# Computed effective electron mass and effective hole mass, crystals that contain selenium

The table below gives calculated effective electron mass and effective hole mass for 10 crystals that contain selenium, obtained with LDA as implemented in PySCF. All structures were relaxed with rev-vdW-DF2 in an earlier step, and were not relaxed again for these calculations. The mean atomic mass is not a calculated result. It follows directly from the chemical formula.

```json
[
  {"crystal": "W2Te3Se (P-6m2)", "electron mass (mₑ)": 0.401, "mean atomic mass (u)": 138.2, "hole mass (mₑ)": 0.509},
  {"crystal": "Pb4Se3S (Pmm2)", "electron mass (mₑ)": 0.115, "mean atomic mass (u)": 137.2, "hole mass (mₑ)": 0.173},
  {"crystal": "Sn2Pb2Se3S (Pm)", "electron mass (mₑ)": 0.219, "mean atomic mass (u)": 115.1, "hole mass (mₑ)": 0.188},
  {"crystal": "WSe2 (P6_3/mmc)", "electron mass (mₑ)": 0.449, "mean atomic mass (u)": 113.9, "hole mass (mₑ)": 0.809},
  {"crystal": "SnPbSeS (Pm)", "electron mass (mₑ)": 0.153, "mean atomic mass (u)": 109.2, "hole mass (mₑ)": 0.381},
  {"crystal": "Mo4Te3Se4S (Pm)", "electron mass (mₑ)": 0.580, "mean atomic mass (u)": 92.9, "hole mass (mₑ)": 1.204},
  {"crystal": "Ge7SnTeSe5S2 (Pm)", "electron mass (mₑ)": 0.231, "mean atomic mass (u)": 75.9, "hole mass (mₑ)": 0.447},
  {"crystal": "GeSnSeS (Pm)", "electron mass (mₑ)": 0.298, "mean atomic mass (u)": 75.6, "hole mass (mₑ)": 0.323},
  {"crystal": "GeSnSeS (P2_1/m)", "electron mass (mₑ)": 0.200, "mean atomic mass (u)": 75.6, "hole mass (mₑ)": 0.262},
  {"crystal": "Ge3SnSe2S2 (Pm)", "electron mass (mₑ)": 0.218, "mean atomic mass (u)": 69.8, "hole mass (mₑ)": 0.393}
]
```

Crystals with a larger effective hole mass generally also have a larger effective electron mass, although the pattern is not without exceptions. SnPbSeS and Sn2Pb2Se3S go against this tendency. The effective hole mass of SnPbSeS is larger (0.381 mₑ compared with 0.188 mₑ), but its effective electron mass, at 0.153 mₑ, is smaller than the 0.219 mₑ of Sn2Pb2Se3S. Ge3SnSe2S2 and GeSnSeS (Pm) also run against the trend. At 0.393 mₑ, the effective hole mass of Ge3SnSe2S2 is larger than that of GeSnSeS (Pm), which is 0.323 mₑ. Even so, Ge3SnSe2S2 has the smaller effective electron mass: 0.218 mₑ, compared with 0.298 mₑ for GeSnSeS (Pm). The values of effective electron mass span from 0.115 mₑ (Pb4Se3S) up to 0.580 mₑ (Mo4Te3Se4S). Of the crystals in the table, 3 contain lead. Their mean effective electron mass is 0.162 mₑ, whereas the others average 0.340 mₑ.